A table of band gap and lattice parameter a for crystals of space group R-3m that contain sulfur

The following table gives calculated values for the band gap and lattice parameter a of 7 crystals of space group R-3m that contain sulfur. The calculations were carried out in SIESTA with vdW-DF-cx.

```
crystal	band gap (eV)	a (Å)
TaS2	0.000	3.337
NaCrS2	0.994	3.551
MnS	0.516	3.585
Hg2TeS	0.000	4.049
PbSnS2	0.000	4.165
Sn2SeS	0.000	4.194
Pb4Sb2Te2S5	0.256	4.207
```

We find no clear connection between band gap and lattice parameter a among these crystals. Among these crystals, the lattice parameter a is largest for Pb4Sb2Te2S5 and smallest for TaS2, with values of 4.207 Å and 3.337 Å respectively.